### Point defects in crystals that contain aluminium: outward shift of the neighbours and defect formation energy

This table lists the outward shift of the neighbours and defect formation energy of 8 point defects in crystals that contain aluminium, calculated with MACE-MPA-0 in MACE.

| crystal | crystal structure | defect | mean outward shift of neighbours (Å) | defect formation energy (eV) |
|---|---|---|---|---|
| Ti2AlMo | Heusler | Al-on-Mo antisite, cell of 32 atoms | 0.02 | −0.287 |
| Al4As3P | Cm | P-on-As antisite (site 2 of 4), cell of 32 atoms | −0.07 | −0.238 |
| Al2Rh | P4/mmm | Rh vacancy, cell of 23 atoms | −0.04 | 0.666 |
| YSc4Al2N7 | Cm | Y-on-Sc antisite (site 2 of 4), cell of 42 atoms | 0.08 | 0.858 |
| Al4CuRu | I422 | Cu vacancy, cell of 23 atoms | −0.06 | 0.931 |
| AlIn2N3 | P3m1 | In-on-Al antisite (site 2 of 2), cell of 36 atoms | 0.21 | 2.239 |
| Al6Sb3AsP2 | Pmm2 | Al-on-P antisite (site 2 of 2), cell of 24 atoms | 0.15 | 2.655 |
| GaAlN2 | P-4m2 | Ga vacancy, cell of 31 atoms | 0.22 | 7.101 |

In general, a higher defect formation energy is accompanied by a larger outward shift of the neighbours, with some exceptions. The tendency does not hold for the Cu vacancy in Al4CuRu and the Al-on-Mo antisite in Ti2AlMo. Although the defect formation energy of the Cu vacancy in Al4CuRu is higher (0.931 eV compared with −0.287 eV), its outward shift of the neighbours, −0.06 Å, is smaller than that of the Al-on-Mo antisite in Ti2AlMo, 0.02 Å. The mean outward shift of the neighbours is 0.17 Å for the 3 crystals that contain nitrogen and 0.00 Å for the rest of the table. All defects in this set are neutral. Their energies refer to exchange of atoms with the pure elements.